**Calculated values of distance to the site's neighbours, gap between filled and empty levels and change in volume per atom across point defects in crystals that contain titanium**

For 17 point defects in crystals that contain titanium, we calculated the distance to the site's neighbours, gap between filled and empty levels and change in volume per atom with PBEsol, using Quantum ESPRESSO, and the results are collected in the table below.

```
crystal,crystal structure,defect,mean distance to neighbours (Å),gap between filled and empty levels (eV),change in volume (%)
SrTiO3,cubic perovskite,25% In,2.0836,0.00,5.64
HfTiO4,C2,25% F,2.0973,0.00,4.52
TiSiN2O,Cc,25% Cl,2.3024,0.21,3.42
Ti2AlNi2Sb,R3m,"Y-doped, cell of 24 atoms",2.8283,0.00,3.17
Mg2TiGeO6,R3,"Au-doped, cell of 40 atoms",2.2571,0.42,2.46
Ba2TiPbO6,Fm-3m,"F-doped, cell of 30 atoms",2.2439,0.00,2.42
TiPtSn,half-Heusler,"Hf-doped, cell of 24 atoms",2.6986,0.80,1.03
TiSiO4,Cmmm,6.25% F,2.0383,0.08,0.95
Li2Ti6O13,C2/m,7.69% N,2.0632,0.02,0.83
TiP2O7,Pa-3,"As-doped, cell of 40 atoms",1.7013,2.85,0.49
Ti4AlN3,P6_3/mmc,5.56% O,2.1839,0.00,0.20
TiNiSi,half-Heusler,25% Co,2.3701,0.00,0.17
Ba2ZrTiO6,P4mm,"F-doped, cell of 40 atoms",2.2388,0.00,-0.06
TiC,zinc blende,12.5% N,2.0025,0.00,-1.34
TiZnO3,R3c,25% Al,1.9340,0.00,-1.55
PbTiO3,P4mm,"Sr-doped, cell of 40 atoms",2.6593,1.65,-1.57
ZrTiO4,Pmc2_1,6.25% P,2.5877,0.64,-7.60
```

The values of the distance to the site's neighbours span from 1.7013 Å, found for As-doped TiP2O7, to 2.8283 Å, found for Y-doped Ti2AlNi2Sb. Sorting the crystals by distance to the site's neighbours brings no visible order to their gap between filled and empty levels.